This entry records calculated ionisation energy, minimum direct gap, surface energy and mean nearest-neighbour distance for 11 films that contain fluorine. All values were obtained with PBE as implemented in Quantum ESPRESSO 7.5.

```
crystal         crystal structure    film  ionisation energy (eV)  minimum direct gap (eV)  surface energy (J/m²)  mean nearest-neighbour distance (Å)
KYF4(11-20)                  R-3m   8.1 Å                     7.6                      6.4                  0.339                               2.2626
SrCa2F6(110)                 Immm  13.0 Å                     7.9                      6.5                  0.341                               2.3950
SrF2(111)                fluorite   6.8 Å                     7.7                      6.4                  0.343                               2.4955
CaF2(111)                fluorite   9.6 Å                     8.0                      6.8                  0.373                               2.3727
Ca2ClF3(11-20)                R3m   3.9 Å                     7.1                      5.3                  0.387                               2.2758
BiF3(100)                    Pnma   9.8 Å                     7.7                      4.5                  0.458                               2.1854
CdF2(110)                fluorite   7.7 Å                     7.5                      3.0                  0.484                               2.3112
Ca2PbF6(10-10)              P-3m1  13.9 Å                     6.7                      4.9                  0.513                               2.3266
SrAgSeF(100)               P4/nmm   6.3 Å                     3.6                      0.6                  0.625                               2.5246
Na2LiF3(10-10)              P-3m1   8.2 Å                     6.8                      5.2                  0.639                               2.0390
Al4N3F3(100)                   C2  12.3 Å                     4.7                      1.6                  1.685                               1.8661
```

The surface energy ranges from 0.339 J/m² for KYF4(11-20) to 1.685 J/m² for Al4N3F3(100). Crystals with a higher surface energy tend to have a smaller minimum direct gap. Comparing Na2LiF3(10-10) with CdF2(110) gives a counterexample. The surface energy is higher for Na2LiF3(10-10) (0.639 J/m² against 0.484 J/m²), while the minimum direct gap is larger (5.2 eV against 3.0 eV).